### Computed Debye temperature, Poisson's ratio and volume per atom of crystals that contain cobalt

We report the Debye temperature, Poisson's ratio and volume per atom of 7 crystals that contain cobalt. Each value was calculated with PET-OMat-S, as implemented in UPET.

```
crystal      structure  elastic Debye temperature (K)  Poisson's ratio  volume per atom (Å³)
NbCoAg            Imma                         341.05            0.329                 15.44
Hf3Co3SiGe2        P-6                         361.60            0.299                 14.97
CaMnCo10        P6/mmm                         381.89            0.325                 13.17
Co4Rh             I4/m                         428.03            0.257                 11.67
CoRh                Pm                         449.55            0.217                 12.70
Mn2FeCo        Heusler                         501.93            0.231                 11.25
FeCo3B4             Pm                         743.09            0.287                  7.83
```

Values of the Poisson's ratio lie between 0.217, for CoRh, and 0.329, for NbCoAg. The Poisson's ratio mostly decreases as the Debye temperature increases. The trend does not hold for FeCo3B4 and CoRh. Although the Debye temperature of FeCo3B4 is higher (743.09 K compared with 449.55 K), its Poisson's ratio is higher, at 0.287 against 0.217.